# Crystals of space group Ima2 and their calculated density of states near the Fermi level, lattice parameter c, mean nearest-neighbour distance and lattice parameter b

For 8 crystals of space group Ima2, the table gives the density of states near the Fermi level, lattice parameter c, mean nearest-neighbour distance and lattice parameter b as obtained from r2SCAN calculations carried out with the unnamed code.

| crystal | DOS within 0.2 eV of the Fermi level (states/eV per atom) | c (Å) | mean nearest-neighbour distance (Å) | b (Å) |
|---|---|---|---|---|
| TiCoMo | 0.99 | 5.9053 | 2.49 | 5.860 |
| NbCoMo | 1.00 | 6.0065 | 2.52 | 5.997 |
| HfWSi | 0.48 | 6.1452 | 2.60 | 6.251 |
| HfMoSi | 0.52 | 6.1406 | 2.61 | 6.267 |
| HfTaSi | 0.50 | 6.3251 | 2.65 | 6.336 |
| HfNbSi | 0.55 | 6.3355 | 2.66 | 6.359 |
| ZrTaSi | 0.51 | 6.3718 | 2.67 | 6.377 |
| InSbTeSe | 0.31 | 8.7268 | 2.89 | 7.675 |

The density of states near the Fermi level and the lattice parameter c run roughly against each other: a higher density of states near the Fermi level usually comes with a smaller lattice parameter c. An exception is found in HfNbSi and HfWSi, where the crystal with the higher density of states near the Fermi level, HfNbSi (0.55 states/eV per atom against 0.48 states/eV per atom), has the larger lattice parameter c, 6.3355 Å against 6.1452 Å. The density of states near the Fermi level ranges from 0.31 states/eV per atom for InSbTeSe to 1.00 states/eV per atom for NbCoMo.